Below are band gaps for 6 crystals that contain indium. These are calculated values, obtained with r2SCAN in VASP. The crystal structures were relaxed beforehand with PBE. The mean atomic mass is not a calculated result. It follows from the formula.

```
crystal     structure  band gap (eV)  mean atomic mass (u)
Al2GaIn3N6         Cm            1.3                 46.02
InAuSb2           R3m            0.0                138.83
Cs2InAgBr6      Fm-3m            0.7                 96.79
Sc2GaInN4        P2/m            2.0                 41.31
In6Sb5P         P-3m1            0.0                110.72
In3Sb            Pmm2            0.0                116.55
```

Splitting the table, the 3 crystals that contain antimony average 0.0 eV in band gap. The others average 1.3 eV. A larger band gap tends to go with a lower mean atomic mass. This is a tendency, not a strict rule.